## Results for crystals of space group R-3c, volume per atom and lattice parameter c

This table covers 12 crystals of space group R-3c. For each, the volume per atom and lattice parameter c were computed with HSE06. The unnamed code was used.

| crystal | volume per atom (Å³) | c (Å) |
|---|---|---|
| In2S3 | 22.13 | 17.6679 |
| CuAg2Sn3 | 21.92 | 16.2517 |
| CuAu2Sn3 | 21.72 | 16.1431 |
| Cu2AgSn3 | 20.44 | 15.6813 |
| Gd2O3 | 15.33 | 15.2856 |
| SrZrO3 | 13.85 | 14.1640 |
| SrHfO3 | 13.70 | 14.1203 |
| TeSe3 | 24.20 | 13.5380 |
| ScGaO3 | 10.28 | 12.8680 |
| TeS3 | 20.69 | 12.7982 |
| Ni3C | 9.53 | 12.6847 |
| SeO3 | 9.32 | 12.1062 |

Of all entries, the volume per atom of TeSe3 is largest (24.20 Å³). That of SeO3 is smallest (9.32 Å³). When the crystals are compared, a larger volume per atom is usually matched by a larger lattice parameter c. Against this tendency, the lattice parameter c of TeSe3 (13.5380 Å) is smaller than that of Cu2AgSn3 (15.6813 Å), although TeSe3 has a larger volume per atom (24.20 Å³ against 20.44 Å³). TeS3 and SrZrO3 form a further exception. Volume per atom: 20.69 Å³ for TeS3, 13.85 Å³ for SrZrO3. So the larger volume per atom belongs to TeS3. Lattice parameter c: 12.7982 Å for TeS3, 14.1640 Å for SrZrO3. Against the tendency, the lattice parameter c of TeS3 is smaller. If only the 5 crystals that contain oxygen are taken, the mean volume per atom is 12.50 Å³. For the others, the mean is 20.09 Å³.